### Crystals with the half-Heusler structure: density and lattice parameter a

Below are 8 crystals with the half-Heusler structure with their density and lattice parameter a. The values come from calculations with PET-OMat-S, run in UPET. Mean atomic mass is fixed by the formula. It is not an output of the calculations.

```
crystal  density (g/cm³)  mean atomic mass (u)  a (Å)
LiMgP                1.9                  20.7  6.005
LiMgN                2.4                  15.1  5.007
LiMgAs               2.9                  35.4  6.206
MnClF                3.6                  36.5  5.862
CuSiC                4.7                  34.5  5.261
LiInSn               5.7                  80.2  6.552
YPdBi                8.8                 134.8  6.734
TmNiSb               9.3                 116.5  6.290
```

The mean atomic mass and the lattice parameter a tend to rise together. A higher mean atomic mass mostly goes with a larger lattice parameter a. Compare MnClF and LiMgP. MnClF has a higher mean atomic mass, 36.5 u against 20.7 u. Yet its lattice parameter a is smaller, 5.862 Å against 6.005 Å. The lattice parameter a ranges from 5.007 Å for LiMgN to 6.734 Å for YPdBi.